# Calculated layer spacing, band gap and electron affinity of sheets that contain chlorine

Calculations with PBE+D3(BJ) in Quantum ESPRESSO supply the layer spacing, band gap and electron affinity of the 15 sheets that contain chlorine gathered in the following table.

```
crystal                             form  layer spacing (Å)  band gap (eV)  electron affinity (eV)
CdCl2      parallel, Cl over a deeper Cl               5.87           3.76                   4.225
ZnCd2Cl6                        2 layers               5.89           3.86                   4.043
BiClO                           2 layers               7.44           2.70                   4.777
Mg2BrCl3                        2 layers               6.06           5.45                   2.383
MgZnCl4                         4 layers               5.86           4.45                   3.433
AlCl3                           3 layers               5.88           5.25                   2.531
LiBiCl4                         3 layers               5.91           2.86                   4.592
ZnCd3Cl8                        2 layers               5.91           3.77                   4.113
ZnCl2                           5 layers               5.39           3.89                   3.782
InSb2S4Cl                       2 layers               5.59           1.58                   4.282
NaBiCl4                         2 layers               5.78           2.80                   4.750
CaCdCl4                         2 layers               5.83           3.96                   4.054
InAgCl4                         2 layers               5.79           1.91                   4.691
CdHgCl4                         2 layers               5.88           2.56                   5.065
AlAgCl4                         4 layers               5.67           2.92                   3.545
```

As a rule, the band gap tends to be smaller where the electron affinity is larger. Against this tendency, BiClO has a larger electron affinity than InSb2S4Cl (4.777 eV against 4.282 eV) but a larger band gap (2.70 eV against 1.58 eV). On average, the electron affinity is 4.706 eV for the 3 crystals that contain bismuth, against 3.846 eV for the rest.